For 6 crystals of two elements, volume per atom and band gap were computed with BLYP+D4, using VASP, and are collected below.

| crystal | volume per atom (Å³) | band gap (eV) |
|---|---|---|
| SiC (wurtzite) | 10.3 | 2.83 |
| HfO2 (fluorite) | 10.9 | 3.94 |
| SnO (P4/nmm) | 18.2 | 0.65 |
| PtSe2 (CdI2 type) | 20.4 | 0.00 |
| CuI (zinc blende) | 27.3 | 1.29 |
| HgTe (zinc blende) | 36.2 | 0.00 |

Set side by side, band gap and volume per atom mostly run against each other, a larger band gap going with a smaller volume per atom. Compared with SiC, HfO2 has a larger band gap, 3.94 eV against 2.83 eV, and nevertheless a larger volume per atom, 10.9 Å³ against 10.3 Å³.